Notes on point defects in crystals that contain boron: distance to the site's neighbours, gap between filled and empty levels and maximum atomic spin moment

We look at 8 point defects in crystals that contain boron in this table. The distance to the site's neighbours, gap between filled and empty levels and maximum atomic spin moment were calculated with PBEsol, using VASP.

| crystal | crystal structure | defect | mean distance to neighbours (Å) | gap between filled and empty levels (eV) | max. spin moment of an atom (μB) |
|---|---|---|---|---|---|
| BN | – | 6.25% Si, sheet | 1.7101 | 1.531 | 0.24 |
| InBO3 | R-3c | 16.7% N | 1.4510 | 0.609 | 0.55 |
| CaB2H8 | P4_2/m | 12.5% Zn | 1.5924 | 0.121 | 0.12 |
| Al2B3N5 | R3m | Pb-doped, cell of 40 atoms | 2.1290 | 0.031 | 0.24 |
| FeBO3 | R-3c | Mn-doped, cell of 40 atoms | 1.9347 | 0.000 | 3.82 |
| Al3GaB2N6 | P31m | 25% Hg | 2.2091 | 0.000 | 0.16 |
| GaBO3 | R-3c | Cd-doped, cell of 40 atoms | 2.2054 | 0.000 | 0.07 |
| ScBO3 | R-3c | 12.5% Sn | 2.2254 | 0.000 | 0.35 |

The gap between filled and empty levels and the distance to the site's neighbours mostly move in opposite directions here. Where the gap between filled and empty levels is larger, the distance to the site's neighbours is usually smaller. BN with 6.25% Si and InBO3 with 16.7% N break the pattern. BN with 6.25% Si has the larger gap between filled and empty levels, at 1.531 eV against 0.609 eV. Its distance to the site's neighbours, 1.7101 Å, is larger than the 1.4510 Å of InBO3 with 16.7% N.